**Table of substitution energy and change in volume per atom for barium-doped crystals**

Scope: 9 barium-doped crystals. Quantities: substitution energy and change in volume per atom. Method: r2SCAN, run in VASP 6.6.1.

```
crystal    crystal structure                      defect  substitution energy (eV)  change in volume (%)
CsF                rock salt  Ba-doped, cell of 32 atoms                     0.347                 1.400
SrGa2                 P6/mmm  Ba-doped, cell of 24 atoms                     0.137                 1.702
LaBC                    I4mm  Ba-doped, cell of 24 atoms                     2.187                 2.298
CaWO4                 I4_1/a  Ba-doped, cell of 24 atoms                     0.599                 7.033
SrAl4                 I4/mmm  Ba-doped, cell of 25 atoms                    −0.055                 1.249
CsCd4As3              P4/mmm  Ba-doped, cell of 32 atoms                    −0.380                −2.733
SrSi2                 P4_132  Ba-doped, cell of 48 atoms                     0.020                 0.581
LaNbO4                  C2/c  Ba-doped, cell of 24 atoms                     4.870                 3.212
KBe2BO3F2                R32  Ba-doped, cell of 36 atoms                     1.047                 4.787
```

The change in volume per atom is largest for Ba-doped CaWO4, at 7.033 %, and smallest for Ba-doped CsCd4As3, at −2.733 %. Sorting by substitution energy shows a tendency: a higher substitution energy is usually paired with a larger change in volume per atom. Ba-doped LaBC departs from the tendency relative to Ba-doped CaWO4: a higher substitution energy (2.187 eV against 0.599 eV) with a smaller change in volume per atom (2.298 % against 7.033 %). Mean change in volume per atom: 5.011 % for the 3 crystals that contain oxygen, 0.749 % for the rest.

Each defect is neutral, and its energy is taken with respect to the pure elements as the source or sink of atoms.